Below are the product of resistivity and mean free path, Drude plasma energy and density of states near the Fermi level for 14 crystals that contain tungsten. All values are my own calculations, done with PBEsol in the unnamed plane-wave code.

```json
[
  {"crystal": "TiWC", "structure": "P3m1", "resistivity × mean free path (×10⁻¹⁶ Ω m²)": 43.78, "Drude plasma energy (eV)": 1.72, "DOS within 0.2 eV of the Fermi level (states/eV per atom)": 0.34},
  {"crystal": "HfWSi", "structure": "Ima2", "resistivity × mean free path (×10⁻¹⁶ Ω m²)": 24.31, "Drude plasma energy (eV)": 2.69, "DOS within 0.2 eV of the Fermi level (states/eV per atom)": 0.51},
  {"crystal": "WMoC2", "structure": "Imm2", "resistivity × mean free path (×10⁻¹⁶ Ω m²)": 19.66, "Drude plasma energy (eV)": 3.79, "DOS within 0.2 eV of the Fermi level (states/eV per atom)": 0.18},
  {"crystal": "VWGe4", "structure": "P4/mmm", "resistivity × mean free path (×10⁻¹⁶ Ω m²)": 17.88, "Drude plasma energy (eV)": 3.52, "DOS within 0.2 eV of the Fermi level (states/eV per atom)": 0.38},
  {"crystal": "W2Ge3", "structure": "I4/mmm", "resistivity × mean free path (×10⁻¹⁶ Ω m²)": 13.45, "Drude plasma energy (eV)": 4.77, "DOS within 0.2 eV of the Fermi level (states/eV per atom)": 0.51},
  {"crystal": "Ti2W2SiGe", "structure": "P4mm", "resistivity × mean free path (×10⁻¹⁶ Ω m²)": 11.82, "Drude plasma energy (eV)": 4.18, "DOS within 0.2 eV of the Fermi level (states/eV per atom)": 0.68},
  {"crystal": "ZrWN", "structure": "P4/nmm", "resistivity × mean free path (×10⁻¹⁶ Ω m²)": 9.84, "Drude plasma energy (eV)": 4.11, "DOS within 0.2 eV of the Fermi level (states/eV per atom)": 0.87},
  {"crystal": "TiWMoC2", "structure": "R3m", "resistivity × mean free path (×10⁻¹⁶ Ω m²)": 9.71, "Drude plasma energy (eV)": 3.92, "DOS within 0.2 eV of the Fermi level (states/eV per atom)": 0.68},
  {"crystal": "AgW3", "structure": "Cmmm", "resistivity × mean free path (×10⁻¹⁶ Ω m²)": 8.47, "Drude plasma energy (eV)": 6.18, "DOS within 0.2 eV of the Fermi level (states/eV per atom)": 0.62},
  {"crystal": "WMoN", "structure": "I-4m2", "resistivity × mean free path (×10⁻¹⁶ Ω m²)": 8.09, "Drude plasma energy (eV)": 5.29, "DOS within 0.2 eV of the Fermi level (states/eV per atom)": 0.64},
  {"crystal": "VWGe", "structure": "I4mm", "resistivity × mean free path (×10⁻¹⁶ Ω m²)": 7.88, "Drude plasma energy (eV)": 5.17, "DOS within 0.2 eV of the Fermi level (states/eV per atom)": 0.91},
  {"crystal": "TaW", "structure": "P4/nmm", "resistivity × mean free path (×10⁻¹⁶ Ω m²)": 7.15, "Drude plasma energy (eV)": 7.64, "DOS within 0.2 eV of the Fermi level (states/eV per atom)": 0.60},
  {"crystal": "WMo2", "structure": "P4/mmm", "resistivity × mean free path (×10⁻¹⁶ Ω m²)": 6.66, "Drude plasma energy (eV)": 7.95, "DOS within 0.2 eV of the Fermi level (states/eV per atom)": 0.54},
  {"crystal": "WMoSi", "structure": "R3m", "resistivity × mean free path (×10⁻¹⁶ Ω m²)": 6.40, "Drude plasma energy (eV)": 5.86, "DOS within 0.2 eV of the Fermi level (states/eV per atom)": 1.05}
]
```

I get the highest density of states near the Fermi level for WMoSi, at 1.05 states/eV per atom, and the lowest density of states near the Fermi level for WMoC2, at 0.18 states/eV per atom. On the whole, the density of states near the Fermi level is lower where the product of resistivity and mean free path is larger. ZrWN and WMo2 go against this. ZrWN has the larger product of resistivity and mean free path of the two, 9.84 ×10⁻¹⁶ Ω m² compared with 6.66 ×10⁻¹⁶ Ω m², but its density of states near the Fermi level, 0.87 states/eV per atom, is higher than the 0.54 states/eV per atom of WMo2. Ti2W2SiGe and TaW also go against the trend: Ti2W2SiGe has the larger product of resistivity and mean free path (11.82 ×10⁻¹⁶ Ω m² against 7.15 ×10⁻¹⁶ Ω m²), yet its density of states near the Fermi level is higher, 0.68 states/eV per atom against 0.60 states/eV per atom for TaW. I split the table: the 3 crystals that contain carbon average 0.40 states/eV per atom in density of states near the Fermi level, the remaining ones 0.66 states/eV per atom.